The table below lists the volume per atom and density of 11 crystals of space group Cmc2_1, calculated with MACE-MPA-0 in MACE. The values of the mean atomic mass derive from the formula of each crystal, not from the calculations.

\begin{tabular}{lrrr}
\hline
crystal & volume per atom (Å³) & mean atomic mass (u) & density (g/cm³) \\
\hline
K3SbS4 & 31.27 & 45.91 & 2.438 \\
B3PN2 & 8.16 & 15.24 & 3.101 \\
Si3GeC2 & 13.50 & 30.15 & 3.709 \\
Mg3Ti2O7 & 10.47 & 23.39 & 3.710 \\
Mg3Zr2O7 & 11.91 & 30.61 & 4.269 \\
Cd3Se2S & 28.89 & 87.87 & 5.051 \\
In3AsN2 & 19.43 & 74.57 & 6.371 \\
Mg3Hf2O7 & 11.63 & 45.16 & 6.449 \\
LaTaSe4 & 26.90 & 105.96 & 6.541 \\
MoAsP & 15.55 & 67.28 & 7.185 \\
ZrW3Si4 & 15.05 & 94.39 & 10.412 \\
\hline
\end{tabular}

- In general, a larger volume per atom is accompanied by a higher mean atomic mass.
- Not all crystals follow this pattern. The volume per atom is larger for K3SbS4 (31.27 Å³) than for ZrW3Si4 (15.05 Å³), whereas the mean atomic mass of K3SbS4 (45.91 u) is lower than that of ZrW3Si4 (94.39 u).
- Those 3 crystals that contain magnesium show a mean volume per atom of 11.34 Å³, whereas the others show 19.84 Å³.